Listed below are 10 crystals of four elements and their elastic constant C44, bulk modulus, minimum optical phonon frequency and elastic constant C13, each computed in VASP with PBEsol.

```
crystal,structure,C44 (GPa),bulk modulus (GPa),min. optical phonon at Γ (cm⁻¹),C13 (GPa)
LiCSN,P6_3mc,3.3,16,23,11
HgGeTeS,P4/mmm,13.2,65,-191,25
Mg2GaCuSe4,I-42m,25.2,58,61,49
SrCa2SbN,P4/mmm,41.8,58,70,20
LuY2ScO6,P-6m2,75.2,156,73,99
LaMgNO,P4/mmm,83.4,126,-233,88
Sr2HfSnO6,P4/m,93.2,161,55,100
Zr3Al3Cu2Rh,P-62m,95.1,140,126,117
Ti2MoCN2,I4/mmm,143.9,314,163,129
HfWCN,P3m1,167.1,315,127,124
```

When the crystals are compared in pairs, the one with the higher elastic constant C13 usually also has the higher minimum optical phonon frequency. This does not hold for LaMgNO compared with SrCa2SbN. With a higher elastic constant C13, 88 GPa versus 20 GPa, LaMgNO nonetheless has a lower minimum optical phonon frequency, -233 cm⁻¹ versus 70 cm⁻¹. The minimum optical phonon frequencies range from -233 cm⁻¹ for LaMgNO to 163 cm⁻¹ for Ti2MoCN2. The phonon frequencies are tabulated with imaginary values given as negative numbers. Any negative value therefore means that the structure is not stable in this form.